## Overview of the calculated outward shift of the neighbours and maximum shift of a host atom of oxygen vacancies in crystals that contain oxygen

Listed below are the outward shift of the neighbours and maximum shift of a host atom of 10 oxygen vacancies in crystals that contain oxygen, as calculated with MACE-MPA-0 in MACE.

```
crystal     crystal structure                                               defect  mean outward shift of neighbours (Å)  max. shift of a host atom (Å)
SiGeO4                     P1            O vacancy (site 2 of 8), cell of 23 atoms                                 −0.19                          0.537
ZnO                  wurtzite                          O vacancy, cell of 35 atoms                                 −0.25                          0.256
ZrHfTiGeO8                I-4           O vacancy (next to 1 Ge), cell of 23 atoms                                 −0.30                          0.305
Sr2AlMoO6               Fm-3m                          O vacancy, cell of 39 atoms                                  0.09                          0.174
Ni2SiO4                spinel                          O vacancy, cell of 27 atoms                                 −0.07                          0.071
HfSnO4                 P2_1/m  O vacancy (next to 1 Hf and 3 Sn), cell of 23 atoms                                  0.08                          0.443
SiSn3O8                   R-3           O vacancy (next to 3 Sn), cell of 23 atoms                                 −0.04                          0.362
SiGeN2O                    Cm           O vacancy (next to 2 Si), cell of 29 atoms                                 −0.23                          0.234
MgZn7O8                    Pm            O vacancy (site 2 of 8), cell of 31 atoms                                 −0.20                          0.320
BaZr2PbO6                Amm2            O vacancy (site 3 of 4), cell of 29 atoms                                  0.13                          0.383
```

A clear correlation between outward shift of the neighbours and maximum shift of a host atom is not found in the present data.